### Table of distance to the site's neighbours, density of states near the Fermi level and change in volume per atom for iron-doped crystals

Here are 17 iron-doped crystals with their distance to the site's neighbours, density of states near the Fermi level and change in volume per atom. Every value comes from a PBEsol calculation run in the unnamed plane-wave code.

| crystal | crystal structure | defect | mean distance to neighbours (Å) | DOS within 0.4 eV of the Fermi level (states/eV per atom) | change in volume (%) |
|---|---|---|---|---|---|
| HfCo2 | cubic Laves | Fe-doped, cell of 24 atoms | 2.39 | 1.235 | 0.8 |
| Co | fcc | Fe-doped, cell of 27 atoms | 2.47 | 1.115 | 0.3 |
| TiCo | CsCl type | Fe-doped, cell of 32 atoms | 2.53 | 1.073 | -0.1 |
| LiCo2 | P6_3/mmc | Fe-doped, cell of 36 atoms | 2.35 | 0.986 | 0.2 |
| TiCoSi | P-62m | Fe-doped, cell of 27 atoms | 2.59 | 0.695 | 0.1 |
| ZrNi2Si2 | I4/mmm | Fe-doped, cell of 25 atoms | 2.24 | 0.606 | -0.1 |
| MnRu2Sb | Heusler | Fe-doped, cell of 32 atoms | 2.65 | 0.596 | 0.0 |
| Ni4CuAuSn2 | R-3m | Fe-doped, cell of 32 atoms | 2.80 | 0.575 | 0.4 |
| TiPt3 | Cu3Au type | Fe-doped, cell of 32 atoms | 2.70 | 0.567 | -0.9 |
| Mn3Al10 | P6_3/mmc | Fe-doped, cell of 26 atoms | 2.59 | 0.507 | -0.2 |
| Sb | R-3m | Fe-doped, cell of 32 atoms | 2.60 | 0.447 | -3.6 |
| NbAl5Ni2 | I4/mmm | Fe-doped, cell of 32 atoms | 2.55 | 0.322 | -0.2 |
| NbW2Mo2C5 | P3m1 | Fe-doped, cell of 40 atoms | 2.15 | 0.288 | -1.0 |
| CoNiSi4 | P4/mmm | Fe-doped, cell of 24 atoms | 2.29 | 0.270 | -0.2 |
| PdPtSi2 | P2_1/m | Fe-doped, −3% biaxial strain in the (010) plane, cell of 32 atoms | 2.54 | 0.236 | -1.1 |
| CoNi3Si8 | Cmmm | Fe-doped, cell of 24 atoms | 2.28 | 0.201 | -0.6 |
| WSi2 | I4/mmm | Fe-doped, cell of 27 atoms | 2.57 | 0.167 | -1.1 |

Fe-doped HfCo2 has the highest density of states near the Fermi level in the table, at 1.235 states/eV per atom, and Fe-doped WSi2 the lowest, at 0.167 states/eV per atom. Here density of states near the Fermi level and change in volume per atom go hand in hand. Where the density of states near the Fermi level is higher, the change in volume per atom is usually larger too. Not every crystal fits. Fe-doped TiCo has a density of states near the Fermi level of 1.073 states/eV per atom and Fe-doped Ni4CuAuSn2 one of 0.575 states/eV per atom, so the density of states near the Fermi level of Fe-doped TiCo is higher. Yet the change in volume per atom of Fe-doped TiCo is smaller: -0.1 % against 0.4 %. Split the table in two. The 7 crystals that contain cobalt average 0.796 states/eV per atom in density of states near the Fermi level, the others 0.431 states/eV per atom.